# Crystals that contain platinum: computed densities of states near the Fermi level

We look at 11 crystals that contain platinum in this table. The densities of states near the Fermi level were calculated with PBEsol, using GPAW. We did not relax the structures with the same method. That step was done with PBE. The mean atomic mass is listed for comparison. It is worked out from the formula alone.

```json
[
  {"crystal": "CoPtIr2Si4 (Pm)", "DOS within 0.2 eV of the Fermi level (states/eV per atom)": 0.27, "mean atomic mass (u)": 93.8},
  {"crystal": "NiPt3Si4 (Pm)", "DOS within 0.2 eV of the Fermi level (states/eV per atom)": 0.28, "mean atomic mass (u)": 94.5},
  {"crystal": "PtSi (wurtzite)", "DOS within 0.2 eV of the Fermi level (states/eV per atom)": 0.31, "mean atomic mass (u)": 111.6},
  {"crystal": "LuPtSn (P-62m)", "DOS within 0.2 eV of the Fermi level (states/eV per atom)": 0.35, "mean atomic mass (u)": 162.9},
  {"crystal": "Zr2Ni2PtRuSi4 (C222)", "DOS within 0.2 eV of the Fermi level (states/eV per atom)": 0.50, "mean atomic mass (u)": 70.8},
  {"crystal": "PdPtBiSb (P3m1)", "DOS within 0.2 eV of the Fermi level (states/eV per atom)": 0.55, "mean atomic mass (u)": 158.1},
  {"crystal": "Fe2Co3Pt3 (P-4m2)", "DOS within 0.2 eV of the Fermi level (states/eV per atom)": 0.82, "mean atomic mass (u)": 109.2},
  {"crystal": "Ta6PdPt (P4/mmm)", "DOS within 0.2 eV of the Fermi level (states/eV per atom)": 0.96, "mean atomic mass (u)": 173.4},
  {"crystal": "GaFeNiPt (F-43m)", "DOS within 0.2 eV of the Fermi level (states/eV per atom)": 0.99, "mean atomic mass (u)": 94.8},
  {"crystal": "CoNiPdPt (P4mm)", "DOS within 0.2 eV of the Fermi level (states/eV per atom)": 1.17, "mean atomic mass (u)": 104.8},
  {"crystal": "FeNi4Pd2Pt (P4mm)", "DOS within 0.2 eV of the Fermi level (states/eV per atom)": 1.24, "mean atomic mass (u)": 87.3}
]
```

FeNi4Pd2Pt has the highest density of states near the Fermi level in the table, at 1.24 states/eV per atom. CoPtIr2Si4 has the lowest density of states near the Fermi level, at 0.27 states/eV per atom. The density of states near the Fermi level and the mean atomic mass do not follow each other in any clear way in this set. The mean density of states near the Fermi level is 0.34 states/eV per atom for the 4 crystals that contain silicon. It is 0.87 states/eV per atom for all the others. Calculations like these do not tell us whether all of these crystals can be made. Some exist only on paper.